The table below lists the elastic constant C33 and shear modulus of 8 crystals of three elements, all calculated with PET-OMAD-S in UPET.

```
crystal            C33 (GPa)  shear modulus (GPa)
ZnSiO3 (R-3)          303.52                   70
Cd5Te4Se (R3m)         68.52                   14
GaPt6Bi (P4/mmm)      253.01                   44
LaHfN2 (R-3m)         315.95                   94
Sc3V3N8 (P-6)         231.85                   11
Cd5Te4Se (I4/mmm)     104.95                   23
Al2BP3 (P3m1)         223.50                   52
Hf2TiN3 (I4/mmm)      500.43                  157
```

Of all the crystals here, Hf2TiN3 has the highest shear modulus (157 GPa), while Sc3V3N8 has the lowest (11 GPa). If you plot the shear modulus against the elastic constant C33, most points follow a rising trend, so a higher elastic constant C33 usually means a higher shear modulus. You can see an exception in Sc3V3N8 and Cd5Te4Se (I4/mmm): Sc3V3N8 has the higher elastic constant C33 of the two, 231.85 GPa compared with 104.95 GPa, and still its shear modulus (11 GPa) is lower than that of Cd5Te4Se (I4/mmm) (23 GPa). A mean shear modulus of 87 GPa is found for the 3 crystals that contain nitrogen, against 41 GPa for all the others.